Here are 18 crystals of space group P3m1. The columns show volume per atom and density. These are calculated values. The method is PBE, and the program is the unnamed code. The atomic mass values are not results of the calculations. They follow from the composition in the formula.

```json
[
  {"crystal": "Sn2PbO2", "volume per atom (Å³)": 22.99, "density (g/cm³)": 6.9, "mean atomic mass (u)": 95},
  {"crystal": "Zn4O", "volume per atom (Å³)": 14.46, "density (g/cm³)": 6.4, "mean atomic mass (u)": 56},
  {"crystal": "Zn2O", "volume per atom (Å³)": 13.87, "density (g/cm³)": 5.9, "mean atomic mass (u)": 49},
  {"crystal": "AlGa3N2", "volume per atom (Å³)": 14.01, "density (g/cm³)": 5.2, "mean atomic mass (u)": 44},
  {"crystal": "MgCd2Te3", "volume per atom (Å³)": 35.65, "density (g/cm³)": 4.9, "mean atomic mass (u)": 105},
  {"crystal": "MgCd2Se3", "volume per atom (Å³)": 28.79, "density (g/cm³)": 4.7, "mean atomic mass (u)": 81},
  {"crystal": "Al2GaSb3", "volume per atom (Å³)": 30.10, "density (g/cm³)": 4.5, "mean atomic mass (u)": 81},
  {"crystal": "Sr4AlO5", "volume per atom (Å³)": 16.97, "density (g/cm³)": 4.5, "mean atomic mass (u)": 46},
  {"crystal": "Ga2SeS3", "volume per atom (Å³)": 21.28, "density (g/cm³)": 4.1, "mean atomic mass (u)": 52},
  {"crystal": "Al3BAs4", "volume per atom (Å³)": 21.14, "density (g/cm³)": 3.8, "mean atomic mass (u)": 49},
  {"crystal": "MgCd2S3", "volume per atom (Å³)": 25.03, "density (g/cm³)": 3.8, "mean atomic mass (u)": 58},
  {"crystal": "MgZn2S3", "volume per atom (Å³)": 21.12, "density (g/cm³)": 3.3, "mean atomic mass (u)": 42},
  {"crystal": "Si5C19", "volume per atom (Å³)": 7.89, "density (g/cm³)": 3.2, "mean atomic mass (u)": 15},
  {"crystal": "AlN", "volume per atom (Å³)": 10.66, "density (g/cm³)": 3.2, "mean atomic mass (u)": 20},
  {"crystal": "Al3BN2", "volume per atom (Å³)": 11.82, "density (g/cm³)": 2.8, "mean atomic mass (u)": 20},
  {"crystal": "Al3N", "volume per atom (Å³)": 14.29, "density (g/cm³)": 2.8, "mean atomic mass (u)": 24},
  {"crystal": "BaMg3H4", "volume per atom (Å³)": 17.09, "density (g/cm³)": 2.6, "mean atomic mass (u)": 27},
  {"crystal": "Si4Ge", "volume per atom (Å³)": 29.81, "density (g/cm³)": 2.1, "mean atomic mass (u)": 37}
]
```

MgCd2Te3 has the largest volume per atom in the table, at 35.65 Å³. Si5C19 has the smallest, at 7.89 Å³. There is a trend here. Where the mean atomic mass is higher, the volume per atom is mostly larger as well. An exception is Zn4O compared with Si4Ge. Its mean atomic mass is higher: 56 u versus 37 u. Its volume per atom is smaller: 14.46 Å³ versus 29.81 Å³. Consider MgCd2S3 25.03 Å³, MgCd2Se3 28.79 Å³, MgCd2Te3 35.65 Å³. One element is replaced by the next in its group. The volume per atom goes up each time. Averages help here. The 3 crystals that contain cadmium reach a mean volume per atom of 29.82 Å³. The rest give a mean of 17.83 Å³.